The values of defect formation energy, density of states near the Fermi level and maximum shift of a host atom shown here for 6 selenium vacancies come from PBEsol calculations carried out in VASP.

```
crystal    crystal structure                                                      defect  defect formation energy (eV)  DOS within 0.4 eV of the Fermi level (states/eV per atom)  max. shift of a host atom (Å)
ZrHfSe4                 R-3m  Se vacancy (next to 1 Hf, 3 Se and 3 Zr), cell of 23 atoms                           0.6                                                      0.356                           0.64
ScSe               NiAs type                                Se vacancy, cell of 35 atoms                           1.1                                                      0.724                           0.03
NiTeSe                  P3m1                                Se vacancy, cell of 26 atoms                           1.4                                                      0.515                           0.22
NiSe                     R3m                                Se vacancy, cell of 29 atoms                           2.2                                                      0.592                           0.13
Rh3Pb2Se2               R-3m                                Se vacancy, cell of 27 atoms                           2.5                                                      0.543                           0.16
OsSe2                   Pa-3                                Se vacancy, cell of 23 atoms                           4.2                                                      0.272                           0.21
```

The density of states near the Fermi level and the maximum shift of a host atom run roughly against each other in this table, in that a higher density of states near the Fermi level usually comes with a smaller maximum shift of a host atom. This does not hold for the Se vacancy in ZrHfSe4 and the Se vacancy in OsSe2. The density of states near the Fermi level of the Se vacancy in ZrHfSe4 is higher (0.356 states/eV per atom against 0.272 states/eV per atom), but its maximum shift of a host atom of 0.64 Å is larger than the 0.21 Å of the Se vacancy in OsSe2. Of all the entries, the Se vacancy in ZrHfSe4 comes out with the largest maximum shift of a host atom (0.64 Å) and the Se vacancy in ScSe with the smallest maximum shift of a host atom (0.03 Å).

The defects are neutral, and their energies are for atoms exchanged with the pure elements.